Calculated effective electron mass and band gap of crystals that contain barium

For 6 crystals that contain barium, the effective electron mass and band gap were calculated with RPBE, using SIESTA, and are collected in the following table. The calculations were done on structures that had previously been relaxed with PBE. The mean atomic mass is listed for reference. It follows from the formula and is not a result of the calculations.

| crystal | structure | electron mass (mₑ) | mean atomic mass (u) | band gap (eV) |
|---|---|---|---|---|
| Ba2SrHf3O9 | P4/mmm | 0.5 | 69.4 | 3.619 |
| Ba3HfTi2O9 | P4mm | 0.7 | 55.3 | 1.751 |
| Ba2TiSnO6 | P4/mmm | 0.4 | 53.7 | 2.045 |
| Ba2ZrTiO6 | P4/mmm | 0.6 | 51.0 | 2.204 |
| BaHfAl2O6 | Imm2 | 1.7 | 46.6 | 3.938 |
| BaSr2P2O8 | R-3m | 0.4 | 38.7 | 5.481 |

A mean effective electron mass of 1.0 mₑ is found for the 3 crystals that contain hafnium, compared with 0.5 mₑ for the rest. No clear relation between the effective electron mass and the band gap can be seen in this table.